The table lists the c-axis thermal expansion coefficient at 300 K and Debye temperature of 8 crystals of three elements, calculated with PET-OMAD-S in UPET.

| crystal | c-axis thermal expansion coefficient at 300 K (×10⁻⁶/K) | elastic Debye temperature (K) |
|---|---|---|
| KSnBi (P6_3mc) | 54.1 | 141.31 |
| KLiSe (P4/nmm) | 39.2 | 263.91 |
| CsBiS2 (R-3m) | 22.2 | 213.37 |
| BaMg2P2 (P-3m1) | 15.8 | 377.12 |
| AlGa3Sb4 (R3m) | 6.0 | 245.67 |
| Al2GaAs3 (P3m1) | 5.2 | 343.41 |
| GaBP2 (R3m) | 1.2 | 547.80 |
| ZrTaN2 (P-3m1) | -5.4 | 568.34 |

The highest Debye temperature in the table belongs to ZrTaN2, at 568.34 K, and the lowest to KSnBi, at 141.31 K. Crystals with a larger c-axis thermal expansion coefficient at 300 K tend to have a lower Debye temperature. KLiSe and CsBiS2 are one exception to this tendency: KLiSe has the larger c-axis thermal expansion coefficient at 300 K (39.2 ×10⁻⁶/K against 22.2 ×10⁻⁶/K), yet its Debye temperature is higher (263.91 K against 213.37 K).